Using r2SCAN in VASP 6.6.1, we computed the maximum gap near the Fermi level and change in volume per atom of 11 gallium-doped crystals that contain germanium. The table summarizes these results.

| crystal | crystal structure | defect | max. gap near the Fermi level (eV) | change in volume (%) |
|---|---|---|---|---|
| Si3Ge2 | Imm2 | Ga-doped, cell of 30 atoms | 0.4 | 0.085 |
| GeSiC2 | P-4m2 | Ga-doped, cell of 32 atoms | 1.7 | 0.327 |
| Si5GeSn2 | P-42m | Ga-doped, cell of 32 atoms | 0.5 | 0.019 |
| Si3Ge3N8 | P3 | Ga-doped, cell of 28 atoms | 3.5 | 0.953 |
| Si3Ge | Pmc2_1 | Ga-doped, cell of 32 atoms | 0.3 | 0.039 |
| Si7Ge | P-42m | Ga-doped, +2.4% biaxial strain in the (001) plane, cell of 32 atoms | 0.3 | 0.128 |
| Si3Ge5 | Pmm2 | Ga-doped, cell of 32 atoms | 0.7 | -0.022 |
| SiGe5N8 | I-4 | Ga-doped, cell of 28 atoms | 2.5 | 0.846 |
| GeN2 | Pa-3 | Ga-doped, cell of 24 atoms | 2.7 | 0.920 |
| SiGe | zinc blende | Ga-doped, cell of 32 atoms | 0.8 | 0.386 |
| Si4GeSnC4 | I-4 | Ga-doped, cell of 40 atoms | 0.9 | 0.237 |

- Ga-doped Si3Ge3N8 has the largest change in volume per atom in the table, at 0.953 %. Ga-doped Si3Ge5 has the smallest, at -0.022 %.
- In most cases, the crystals with a larger maximum gap near the Fermi level also have a larger change in volume per atom.
- An exception appears for Ga-doped Si3Ge5 and Ga-doped Si7Ge. Their maximum gaps near the Fermi level are 0.7 eV and 0.3 eV, so the maximum gap near the Fermi level of Ga-doped Si3Ge5 is larger. Their changes in volume per atom are -0.022 % and 0.128 %, so the change in volume per atom of Ga-doped Si3Ge5 is smaller.
- Averaged over the 3 crystals that contain nitrogen, the change in volume per atom is 0.906 %. The other crystals give a mean of 0.150 %.